Values of mean nearest-neighbour distance and surface energy in films with (10-10) faces

The table lists the mean nearest-neighbour distance and surface energy of 10 films with (10-10) faces, calculated with SevenNet-0 in SevenNet.

| crystal | crystal structure | film | mean nearest-neighbour distance (Å) | surface energy (J/m²) |
|---|---|---|---|---|
| AlN(10-10) | wurtzite | 10.7 Å | 1.85 | 2.1 |
| Sc2AlN3(10-10) | P-3m1 | 5.4 Å | 1.96 | 2.1 |
| GaInN2(10-10) | R-3m | 5.5 Å | 1.96 | 0.9 |
| Ta2NbN3(10-10) | P-62m | 9.0 Å | 2.06 | 1.9 |
| ZrTaC2(10-10) | R-3m | 3.7 Å | 2.16 | 2.6 |
| FePd(10-10) | R-3m | 4.6 Å | 2.48 | 1.7 |
| CuPt(10-10) | R-3m | 4.7 Å | 2.53 | 1.7 |
| ZnGaAu(10-10) | P-62m | 18.8 Å | 2.68 | 0.6 |
| Ti3Nb3Bi2(10-10) | R32 | 4.3 Å | 2.72 | 1.2 |
| CdTe(10-10) | wurtzite | 12.1 Å | 2.81 | 0.2 |

Mean nearest-neighbour distance and surface energy mostly move in opposite directions in this set. Compare ZrTaC2(10-10) and GaInN2(10-10): mean nearest-neighbour distance 2.16 Å and 1.96 Å, surface energy 2.6 J/m² and 0.9 J/m². Despite the larger mean nearest-neighbour distance, ZrTaC2(10-10) has the higher surface energy. ZrTaC2(10-10) marks the upper end of the surface energy range with 2.6 J/m², and CdTe(10-10) the lower end with 0.2 J/m².